Let's start with the table. It holds the effective hole mass, elastic constant C44, elastic constant C11 and minimum optical phonon frequency of 10 crystals of space group P4/mmm that contain nitrogen, all computed with PBEsol in VASP 6.6.1.

```
crystal    hole mass (mₑ)  C44 (GPa)  C11 (GPa)  min. optical phonon at Γ (cm⁻¹)
Mg6SbPN2             0.23       76.4      172.1                           127.97
CaTaNO2              0.26       97.0      460.2                          -288.45
KN3                  1.96        0.0       39.5                            86.03
ScAlN2               0.26      201.3      487.3                           183.21
Sc2AlGaN4            0.25      175.0      461.3                           118.01
RbN3                 2.08        1.3       33.7                            99.04
YAlN2                0.22      147.6      376.4                          -308.73
TaPbNO2              0.30       95.6      421.7                          -241.60
CsN3                 2.04        1.6       29.4                            94.72
InAlN2               0.41      174.8      422.3                          -109.11
```

The elastic constant C11 is highest for ScAlN2 (487.3 GPa) and lowest for CsN3 (29.4 GPa). If you sort by elastic constant C44, the elastic constant C11 tends to climb along with it. It is a tendency, not a strict rule. CsN3 and KN3 go against the trend. CsN3 has the higher elastic constant C44 of the two (1.6 GPa versus 0.0 GPa), but its elastic constant C11 of 29.4 GPa is lower than the 39.5 GPa we get for KN3. Going down a group gives a clean trend here: KN3 39.5 GPa, RbN3 33.7 GPa, CsN3 29.4 GPa. The elastic constant C11 goes down each time. The 4 crystals that contain aluminium have a mean elastic constant C11 of 436.8 GPa. For the rest, the mean is 192.8 GPa. If a frequency in this table comes out below zero, read it as an imaginary frequency. It shows that the structure would not stay in this form.